# Maximum instantaneous d-shell moment and quasiparticle mass enhancement across crystals of space group P4/mmm

Below are calculated maximum instantaneous d-shell moment and quasiparticle mass enhancement for 13 crystals of space group P4/mmm. Method: PBEsol+DMFT, program: w2dynamics. The geometries used here were relaxed with PBEsol first. DMFT describes the paramagnet at 600 K. The mean atomic mass is simply taken from each formula and isn't part of the calculated results.

```
crystal	mean atomic mass (u)	max. instantaneous moment of a d shell (μB)	mass enhancement
CoNiPt4	149.66	1.792	2.1
CrPt	123.54	2.559	2.8
Co2AuSn	108.39	1.480	2.0
NiPd2Sn	97.56	0.990	1.8
CoAg	83.40	1.868	10.7
NiAg	83.28	0.997	3.0
Sc2InCo	65.92	1.479	1.6
VGaCo2	59.63	1.896	1.7
Sc2GaCo	54.64	1.493	1.6
Ti4Al3CoCu8	52.48	1.692	1.6
V2AlFe3	49.40	1.829	1.7
SrCuO2	45.79	0.752	1.6
Sc2AlCo	43.96	1.485	1.6
```

With mean atomic mass values of 83.40 u and 83.28 u, CoAg and NiAg are almost level. Their quasiparticle mass enhancement is not, at 10.7 for CoAg and 3.0 for NiAg. There is a rough trend. A higher mean atomic mass usually comes with a larger quasiparticle mass enhancement. This does not hold for Sc2InCo and V2AlFe3, though: the mean atomic mass of Sc2InCo is higher (65.92 u compared with 49.40 u), yet its quasiparticle mass enhancement is smaller than that of V2AlFe3 (1.6 compared with 1.7). The same thing happens with CoNiPt4 and CoAg. With 149.66 u, CoNiPt4 has the higher mean atomic mass (against 83.40 u for CoAg), but its quasiparticle mass enhancement is smaller: 2.1 against 10.7.